**A comparison of volume per atom and minimum optical phonon frequency for crystals of space group R3m that contain nitrogen**

In the following table I have gathered the volume per atom and minimum optical phonon frequency of 19 crystals of space group R3m that contain nitrogen, which were obtained from PBEsol calculations carried out in VASP.

```
crystal	volume per atom (Å³)	min. optical phonon at Γ (cm⁻¹)
KLaBrN	24.7	71.2
Al2In3As4N	23.3	30.9
CsNO3	20.5	86.5
CuSeCN	19.2	121.6
Al2Ga3P4N	18.4	57.2
InBSbN	17.1	79.4
TlNO3	16.8	77.8
HgNO3	13.7	83.9
GaBAsN	12.7	124.6
Y2ScGaN4	12.3	77.9
WMoN	11.9	121.2
Al2Ga2InN5	11.8	68.5
Ga3AlN4	11.1	102.7
Ge2SnN4	11.1	122.1
MgSiN2	10.9	198.1
ZnSiN2	10.5	163.1
ZrSiGe4N8	10.3	142.6
HfSiGe4N8	10.3	144.1
HfSiCN	9.9	176.9
```

Of all the crystals in the table, KLaBrN has the largest volume per atom at 24.7 Å³, while HfSiCN has the smallest volume per atom at 9.9 Å³. The volume per atom and the minimum optical phonon frequency appear to be inversely linked, since a larger volume per atom generally comes with a lower minimum optical phonon frequency in this set. An example that breaks the trend is CuSeCN, whose volume per atom of 19.2 Å³ is larger than the 11.8 Å³ of Al2Ga2InN5, but whose minimum optical phonon frequency of 121.6 cm⁻¹ is higher than the 68.5 cm⁻¹ of Al2Ga2InN5. The same kind of deviation also appears for CsNO3 and TlNO3. Although CsNO3 has the larger volume per atom, with 20.5 Å³ compared to 16.8 Å³ for TlNO3, its minimum optical phonon frequency is higher, at 86.5 cm⁻¹ against 77.8 cm⁻¹. A mean volume per atom of 10.4 Å³ is found for the 5 crystals that contain silicon, against 16.0 Å³ for all the others. The crystals Ge2SnN4 and MgSiN2 show that a similar volume per atom does not mean a similar minimum optical phonon frequency, since their volume per atom values are 11.1 Å³ and 10.9 Å³ but their minimum optical phonon frequency values are 122.1 cm⁻¹ and 198.1 cm⁻¹.